The table lists the calculated change in volume per atom and distance to the site's neighbours of 14 point defects in crystals that contain silicon. All values were obtained with r2SCAN in VASP.

| crystal | crystal structure | defect | change in volume (%) | mean distance to neighbours (Å) |
|---|---|---|---|---|
| Si3Ge | R3m | 25% As, +4.5% biaxial strain in the (0001) plane | −1.176 | 2.508 |
| SiGe3C4 | P-43m | In-doped, cell of 32 atoms | 3.125 | 2.165 |
| SiO2 | rutile | 12.5% Na | 6.146 | 2.045 |
| SiCO4 | P2_1 | Al-doped, cell of 24 atoms | 14.663 | 1.740 |
| WSiGe | Amm2 | 25% Mn | −1.815 | 2.633 |
| TiTaSi4 | F222 | 25% Sc | 1.474 | 2.730 |
| SrAg2Si2 | I4/mmm | 25% Cu | −3.554 | 2.501 |
| Co3IrSi4 | R3 | 16.7% Ni | 0.492 | 2.571 |
| Ti5Si3 | P6_3/mcm | W-doped, cell of 32 atoms | −0.347 | 2.597 |
| Co3NiSi4 | R3 | 6.25% Al | 0.553 | 2.550 |
| Mo3Si | Fm-3m | Al-doped, cell of 32 atoms | 0.562 | 2.703 |
| W2Mo2Si5Ge3 | Amm2 | 25% Sn | 4.471 | 2.780 |
| TaSiC2 | P3m1 | In-doped, cell of 36 atoms | 0.663 | 2.220 |
| SiGe | wurtzite | Sb-doped, cell of 36 atoms | 1.496 | 2.582 |

The distance to the site's neighbours is largest for W2Mo2Si5Ge3 with 25% Sn, at 2.780 Å, and smallest for Al-doped SiCO4, at 1.740 Å. In this set, the change in volume per atom does not follow the distance to the site's neighbours in any clear way. A mean distance to the site's neighbours of 2.042 Å is found for the 3 crystals that contain carbon, compared with 2.564 Å for the rest.